The following table covers 15 crystals that contain oxygen and gives their band gaps as calculated with MS2 in VASP. A prior PBE relaxation fixes the structures used here. The calculations do not produce the mean atomic mass. The formula determines it.

\begin{tabular}{lrr}
\hline
crystal & mean atomic mass (u) & band gap (eV) \\
\hline
Sr2ZrTiO6 (P4mm) & 41.0 & 2.2 \\
Ta2O5 (Cmmm) & 63.1 & 2.3 \\
RuO2 (rutile) & 44.4 & 0.0 \\
AlInI6O18 (P3) & 45.8 & 3.6 \\
Ag2O (Pn-3m) & 77.2 & 0.0 \\
In2O (Pn-3m) & 81.9 & 0.0 \\
TaAlO4 (Pc) & 45.3 & 3.4 \\
AlTlSiO4 (P6\_3) & 46.2 & 4.4 \\
InI3O9 (P6\_3) & 49.2 & 3.6 \\
LiScNb2O6 (P4/mmm) & 33.4 & 0.0 \\
Sr2LaNbO6 (P4/mmm) & 50.3 & 0.0 \\
SnSiO4 (C2) & 35.1 & 2.7 \\
W2MoO9 (Cmmm) & 50.6 & 0.4 \\
GdScO3 (Pnma) & 50.0 & 4.0 \\
LiInW2O8 (P2) & 51.5 & 3.1 \\
\hline
\end{tabular}

The table shows no clear relation between the band gap and the mean atomic mass. The 3 crystals that contain aluminium have a mean band gap of 3.8 eV, the others 1.5 eV.